### Computed densities of states near the Fermi level across crystals of four elements

I run r2SCAN calculations in the unnamed code for 7 crystals of four elements, and the table shows the resulting densities of states near the Fermi level. For the structures, I rely on relaxations done with rVV10 before the present calculations. No calculation goes into the mean atomic mass. The formula fixes it.

| crystal | mean atomic mass (u) | DOS within 0.2 eV of the Fermi level (states/eV per atom) |
|---|---|---|
| ZrWTe2S2 (P-6m2) | 99.1 | 0.5 |
| HfSnTe2Se2 (P2/m) | 118.4 | 0.4 |
| CdSnTeSe (R3m) | 109.4 | 0.1 |
| HgSnTeSe (Pm) | 131.5 | 0.4 |
| Sc2GeTe2Se2 (R3m) | 82.2 | 0.2 |
| Si3Sn2Pb2C3 (P3m1) | 77.2 | 0.3 |
| TaCoTe2Se2 (P-6m2) | 108.8 | 0.7 |

The density of states near the Fermi level ranges from 0.1 states/eV per atom for CdSnTeSe up to 0.7 states/eV per atom for TaCoTe2Se2. The density of states near the Fermi level tells you little about the mean atomic mass here. The two show no clear link in this table. The crystals that contain tin (4 of them) have a mean density of states near the Fermi level of 0.3 states/eV per atom, the others one of 0.5 states/eV per atom.

The calculations do not tell us whether every one of these crystals can be made, and some are known only on paper.